### Formation energy, effective electron mass and effective hole mass of crystals of four elements

Calculated formation energy, effective electron mass and effective hole mass are tabulated for 7 crystals of four elements. Calculations were done with r2SCAN in GPAW.

```
crystal      structure  formation energy (eV/atom)  electron mass (mₑ)  hole mass (mₑ)
Al2SnPbO6           R3                       −2.26               0.583            1.80
Ba2SrSn3O9       P-3m1                       −2.45               0.205            1.02
Zr3HfSn4S16       P2/m                       −1.11               0.259            0.73
Mn2PbTe2Se        Imm2                       −0.52               1.148            0.50
Mg8TeSe3S4        P3m1                       −1.49               0.265            0.49
Al2AgAsSe2       I-4m2                       −0.68               0.184            0.40
Zn2BeHg3Te6         Cm                       −0.33               0.061            0.15
```

The largest effective hole mass is found for Al2SnPbO6 (1.80 mₑ), the smallest for Zn2BeHg3Te6 (0.15 mₑ). Where the effective hole mass is larger, the formation energy is usually lower. The trend is not followed by Al2SnPbO6 and Ba2SrSn3O9. The effective hole mass of Al2SnPbO6 is larger (1.80 mₑ, against 1.02 mₑ for Ba2SrSn3O9), while the formation energy of Al2SnPbO6, at −2.26 eV/atom, is higher than the −2.45 eV/atom of Ba2SrSn3O9.